# Calculated values of bulk modulus, maximum zone-centre phonon frequency without LO shift, Debye temperature and density for crystals of four elements

The following table contains calculated bulk modulus, maximum zone-centre phonon frequency without LO shift, Debye temperature and density for 16 crystals of four elements. The calculations were done with Stillinger-Weber in LAMMPS.

\begin{tabular}{lrrrrr}
\hline
crystal & structure & bulk modulus (GPa) & max. phonon at Γ, no LO shift (cm⁻¹) & elastic Debye temperature (K) & density (g/cm³) \\
\hline
Zn4CdSeS4 & R3m & 80.9 & 457.79 & 328.8 & 4.5 \\
Zn4TeSe2S & Cm & 79.0 & 428.72 & 297.7 & 5.1 \\
Zn2CdSe2S & Cm & 70.1 & 431.80 & 296.6 & 5.1 \\
Zn5HgTeS5 & P3m1 & 85.5 & 463.04 & 195.1 & 5.1 \\
Cd6Te2SeS3 & Pmm2 & 51.5 & 371.51 & 250.8 & 5.4 \\
Zn3CdTe3S & Pmm2 & 65.9 & 407.31 & 239.6 & 5.5 \\
Zn5HgTe3S3 & P3m1 & 84.9 & 412.90 & 274.9 & 5.6 \\
Zn3Cd2TeSe4 & Imm2 & 61.2 & 322.64 & 253.2 & 5.6 \\
Zn3HgSe2S2 & Pmm2 & 76.1 & 434.66 & 270.9 & 5.7 \\
Cd4HgSe2S3 & R3m & 58.1 & 370.36 & 269.3 & 5.8 \\
Cd3HgSe2S2 & P3m1 & 58.8 & 357.06 & 256.5 & 6.0 \\
Zn2Cd3HgSe6 & Cm & 57.9 & 309.11 & 243.2 & 6.1 \\
ZnCdHgTe3 & Imm2 & 45.8 & 257.82 & 172.7 & 6.6 \\
ZnHg3SeS3 & Pm & 68.6 & 414.24 & 217.3 & 7.1 \\
Cd2Hg3Te3Se2 & Cm & 45.9 & 234.03 & 169.6 & 7.2 \\
Hg10TeSe8S & Cm & 51.8 & 329.29 & 164.8 & 8.2 \\
\hline
\end{tabular}

Zn4CdSeS4 has the highest Debye temperature in the table, at 328.8 K, while the lowest Debye temperature, 164.8 K, belongs to Hg10TeSe8S. There is a general tendency for the density to be lower when the Debye temperature is higher. This does not hold for Cd4HgSe2S3 and Zn5HgTeS5. Although the Debye temperature of Cd4HgSe2S3 is higher (269.3 K compared with 195.1 K), its density of 5.8 g/cm³ is higher than the 5.1 g/cm³ of Zn5HgTeS5. Of the crystals in the table, 10 contain mercury. Their mean Debye temperature is 223.4 K, while that of the others is 277.8 K.